## Computed values of mean nearest-neighbour distance and band gap for crystals of space group P6_3/mmc that contain arsenic

For 7 crystals of space group P6_3/mmc that contain arsenic, the mean nearest-neighbour distance and band gap were computed at the PBE level with the unnamed plane-wave code. The results are collected in the table.

| crystal | mean nearest-neighbour distance (Å) | band gap (eV) |
|---|---|---|
| Rb3As | 3.569 | 0.0 |
| LaAs | 3.011 | 0.2 |
| SrAuAs | 2.868 | 0.0 |
| Sr4AuPt3As4 | 2.780 | 0.0 |
| Ba3BAsO3 | 2.172 | 1.5 |
| Sr3BAsO3 | 2.073 | 1.9 |
| Ca3BAsO3 | 1.979 | 2.2 |

Where the mean nearest-neighbour distance is larger, the band gap is, as a rule, smaller. Against this trend, the band gap of LaAs (0.2 eV) is larger than that of Sr4AuPt3As4 (0.0 eV), even though the mean nearest-neighbour distance of LaAs (3.011 Å) is larger than that of Sr4AuPt3As4 (2.780 Å).

The mean band gap amounts to 1.9 eV among the 3 crystals that contain boron and to 0.1 eV among the rest. The series Ca3BAsO3 2.2 eV, Sr3BAsO3 1.9 eV, Ba3BAsO3 1.5 eV differs only in one element, taken successively further down its group. The band gap decreases at every step.